### Calculated lattice parameter a and effective hole mass of crystals of space group P4mm that contain oxygen

This table holds 7 crystals of space group P4mm that contain oxygen. For each one it gives the lattice parameter a and effective hole mass, as calculated with LDA in VASP.

| crystal | a (Å) | hole mass (mₑ) |
|---|---|---|
| ZrSnPb2O6 | 5.7494 | 0.64 |
| NaNbBi2O6 | 3.9402 | 1.05 |
| ZrTi2Pb3O9 | 3.9298 | 0.48 |
| ZrTiSn2O6 | 3.9047 | 0.45 |
| PbTiO3 | 3.8599 | 0.44 |
| ZrTiGe2O6 | 3.8257 | 0.61 |
| ZnSnO2 | 3.8023 | 1.10 |

In this table, the effective hole mass and the lattice parameter a show no clear relation. The effective hole mass ranges from 0.44 mₑ for PbTiO3 to 1.10 mₑ for ZnSnO2. Group the crystals that contain titanium. There are 4 of them, with a mean effective hole mass of 0.49 mₑ. The others average 0.93 mₑ.